**Strontium-doped crystals compared by maximum gap near the Fermi level and distance to the site's neighbours**

Computed with PBEsol (unnamed code): maximum gap near the Fermi level and distance to the site's neighbours for 17 strontium-doped crystals.

```
crystal,crystal structure,defect,max. gap near the Fermi level (eV),mean distance to neighbours (Å)
K4ZnP2,R-3m,"Sr-doped, cell of 28 atoms",0.906,3.5841
Ba2MgAs2,Cmc2_1,"Sr-doped, cell of 30 atoms",0.832,3.2494
K4BrCl3,R-3m,"Sr-doped, +1% biaxial strain in the (0001) plane, cell of 32 atoms",4.234,2.9228
Ba2ZrTiO6,Amm2,"Sr-doped, cell of 40 atoms",2.782,2.8748
InP,zinc blende,"Sr-doped, cell of 32 atoms",0.577,2.8503
K2NbSbO6,Pmm2,"Sr-doped, cell of 40 atoms",0.483,2.7692
KLiTaNbO6,R3,"Sr-doped, cell of 40 atoms",2.347,2.7491
BaZnSO,Cmcm,"Sr-doped, cell of 32 atoms",2.180,2.7019
ZrTi2Pb3O9,Pm,"Sr-doped, cell of 30 atoms",2.184,2.6680
LiLa2FeO6,R-3,"Sr-doped, cell of 40 atoms",0.585,2.6565
LaN3O6,R3m,"Sr-doped, cell of 50 atoms",2.130,2.6465
K2MgH4,I4/mmm,"Sr-doped, +3.6% biaxial strain in the (001) plane, cell of 63 atoms",3.104,2.6088
K3TaO8,I-42m,"Sr-doped, cell of 24 atoms",1.732,2.5080
Y2ScGaN4,R3m,"Sr-doped, cell of 32 atoms",0.591,2.4804
Ba3MoO6,C2/m,"Sr-doped, cell of 40 atoms",2.017,2.4536
ZrO2,P2_1/c,"Sr-doped, cell of 24 atoms",3.485,2.4419
BaTiO3,R3m,"Sr-doped, cell of 35 atoms",2.666,2.3194
```

The largest distance to the site's neighbours belongs to Sr-doped K4ZnP2 (3.5841 Å) and the smallest to Sr-doped BaTiO3 (2.3194 Å). Here the maximum gap near the Fermi level and the distance to the site's neighbours look unrelated. The 11 crystals that contain oxygen have a mean distance to the site's neighbours of 2.6172 Å, the others 2.9493 Å.